## Density and maximum zone-centre phonon frequency without LO shift of crystals of space group P2

Each row of the table is one of 16 crystals of space group P2, and the columns give the density and maximum zone-centre phonon frequency without LO shift. These values were obtained by calculation with PET-OMat-S in UPET 0.3.1.

| crystal | density (g/cm³) | max. phonon at Γ, no LO shift (cm⁻¹) |
|---|---|---|
| MgCuW2O8 | 7.06 | 836 |
| ZnCdW2O8 | 7.49 | 836 |
| Na6WSiO8 | 4.03 | 822 |
| GaCuW2O8 | 7.74 | 817 |
| Co2WMoO8 | 6.44 | 816 |
| MgCdMo2O8 | 5.20 | 808 |
| ZrHf2MoO8 | 6.59 | 770 |
| HfTiV2O8 | 5.17 | 758 |
| WMoSi4 | 7.99 | 429 |
| TiNbVSi6 | 4.77 | 408 |
| HfTiTa2Si8 | 7.53 | 403 |
| Zr2TiMoSi8 | 5.02 | 401 |
| Ti2Al5Ag | 4.24 | 308 |
| Co3Ir4Ru | 16.48 | 227 |
| GeSn3Pb4 | 6.82 | 179 |
| AgAuSn6Bi2 | 8.68 | 138 |

The highest density belongs to Co3Ir4Ru (16.48 g/cm³), the lowest to Na6WSiO8 (4.03 g/cm³). For density and maximum zone-centre phonon frequency without LO shift, this table shows no clear relation. ZnCdW2O8 and HfTiTa2Si8 have nearly the same density, 7.49 g/cm³ and 7.53 g/cm³, but clearly different maximum zone-centre phonon frequency without LO shift: 836 cm⁻¹ against 403 cm⁻¹.